# Calculated minimum direct gaps of crystals of three elements

The table lists the minimum direct gaps of 8 crystals of three elements, calculated with G0W0@PBE in VASP 6.6.1. Before the properties were calculated, each structure had been relaxed at the LDA level. The values of mean atomic mass were taken from the formulas and were not part of the computed results.

```
crystal   structure  mean atomic mass (u)  minimum direct gap (eV)
TaVO5            Pm                 44.56                    2.606
MgZn2Se3       P3m1                 65.33                    2.794
ScAlN2         P3m1                 24.99                    4.680
CsICl2         R-3m                 82.68                    4.777
ZrHf3O8        P2/m                 62.89                    5.528
ZrHfO4        P-4m2                 55.62                    6.064
YClO         P4/nmm                 46.79                    6.507
YAlO3           R-3                 32.78                    6.893
```

The mean atomic mass and the minimum direct gap did not show any consistent trend with respect to each other in this set. With 6.893 eV, YAlO3 showed the largest minimum direct gap of all entries. At the other end, the minimum direct gap of TaVO5 was 2.606 eV.